## Band gap, density, formation energy and effective electron mass for crystals that contain phosphorus

We start from a table of 6 crystals that contain phosphorus. For each one it gives the band gap, density, formation energy and effective electron mass, as calculated with rev-vdW-DF2 in Quantum ESPRESSO 7.5.

| crystal | band gap (eV) | density (g/cm³) | formation energy (eV/atom) | electron mass (mₑ) |
|---|---|---|---|---|
| SiSnP2 (R3m) | 0.492 | 3.365 | -0.0024 | 0.3 |
| P2S3 (Pnma) | 0.748 | 2.614 | -0.1537 | 0.3 |
| PI3 (P6_3) | 1.776 | 4.436 | -0.3743 | 0.8 |
| PBr2 (P-1) | 1.813 | 3.444 | -0.5147 | 1.1 |
| PBr3 (P6_3) | 2.821 | 3.419 | -0.5881 | 1.0 |
| PCl2 (P-1) | 2.145 | 2.092 | -0.6964 | 1.2 |

Crystals with a larger effective electron mass mostly have a lower formation energy. Not every pair follows this. Although PBr2 has a larger effective electron mass than PBr3 (1.1 mₑ against 1.0 mₑ), its formation energy is higher (-0.5147 eV/atom against -0.5881 eV/atom).